The table below lists the mean nearest-neighbour distance and formation energy of 13 crystals that contain boron, calculated with LDA in CP2K 2026.2. The mean atomic mass is not a result of the calculations. It follows directly from the chemical formula.

```
crystal      structure  mean nearest-neighbour distance (Å)  formation energy (eV/atom)  mean atomic mass (u)
B6AsN5           P-62m                                 1.50                       -0.90                  17.5
MgTiB2O6           R-3                                 1.51                       -2.96                  19.0
CrFeB8            C2/m                                 1.76                       -0.28                  19.4
BP               P-6m2                                 1.83                        0.01                  20.9
ScBN2            P-3m1                                 1.81                       -0.49                  20.9
B3AsN2           P-6m2                                 1.65                        0.25                  22.6
YAlBN3            P3m1                                 1.78                       -1.05                  28.1
AlGaB2P4         P-42m                                 2.09                       -0.26                  30.3
B2SbN3        P6_3/mcm                                 1.56                       -0.54                  30.9
GaB3As2N2         Pmm2                                 1.62                        0.03                  35.0
GaInBP3           Imm2                                 2.22                       -0.09                  48.0
GaIn4BAs3P3         Cm                                 2.31                       -0.13                  71.5
GaAg2BSe4          I-4                                 2.24                       -0.23                  76.5
```

A larger mean nearest-neighbour distance mostly goes with a higher mean atomic mass in this table. The trend does not hold for every pair. BP has the larger mean nearest-neighbour distance (1.83 Å against 1.62 Å), yet its mean atomic mass is lower than that of GaB3As2N2 (20.9 u against 35.0 u). Another counterexample follows from the values for ScBN2 and B2SbN3. The mean nearest-neighbour distance is 1.81 Å for ScBN2 and 1.56 Å for B2SbN3, and the mean atomic mass is 20.9 u for ScBN2 and 30.9 u for B2SbN3, so ScBN2 has the larger mean nearest-neighbour distance but its mean atomic mass is lower. The largest mean nearest-neighbour distance in the table belongs to GaIn4BAs3P3, with 2.31 Å. The smallest belongs to B6AsN5, with 1.50 Å.